Computed maximum shift of a host atom and outward shift of the neighbours for a set of point defects in crystals that contain hafnium

The following table reports calculated maximum shift of a host atom and outward shift of the neighbours for 9 point defects in crystals that contain hafnium, obtained with MACE-MPA-0 in MACE.

```
crystal,crystal structure,defect,max. shift of a host atom (Å),mean outward shift of neighbours (Å)
Hf2Si,I4/mcm,"Si vacancy, cell of 23 atoms",0.017,-0.01
ZrHfO4,I-4m2,"Hf-on-Zr antisite, cell of 30 atoms",0.036,-0.03
Zr2HfSiO8,Cmm2,"O vacancy (site 2 of 4), cell of 23 atoms",0.101,0.07
Hf2CuSb3,P-4m2,"Hf vacancy, cell of 23 atoms",0.132,-0.02
BaSrHf2O6,P4/mmm,"O vacancy (site 2 of 2), cell of 29 atoms",0.167,0.05
Zr2HfTiO8,Immm,"O vacancy (next to 1 Hf and 2 Zr), cell of 35 atoms",0.197,0.16
HfTi2GeO8,Cmm2,"O vacancy (site 2 of 4), cell of 23 atoms",0.299,0.20
ZrHf2TiO8,Pm,"O vacancy (next to 2 Hf and 1 Zr), cell of 23 atoms",0.391,0.19
ZrHfSi2O8,I-4m2,"Hf-on-Si antisite (site 2 of 2), cell of 36 atoms",0.591,0.21
```

The maximum shift of a host atom and the outward shift of the neighbours are positively correlated: where the maximum shift of a host atom is larger, the outward shift of the neighbours is usually larger too. Comparing the Hf-on-Zr antisite in ZrHfO4 and the Si vacancy in Hf2Si shows a deviation from this behaviour, since the Hf-on-Zr antisite in ZrHfO4 combines a larger maximum shift of a host atom (0.036 Å against 0.017 Å) with an outward shift of the neighbours that is smaller (-0.03 Å against -0.01 Å).

Among the crystals considered, the Hf-on-Si antisite in ZrHfSi2O8 has the largest outward shift of the neighbours (0.21 Å), whereas the Hf-on-Zr antisite in ZrHfO4 has the smallest outward shift of the neighbours (-0.03 Å). For the 3 crystals that contain titanium, we obtain a mean outward shift of the neighbours of 0.18 Å, while the rest average 0.04 Å.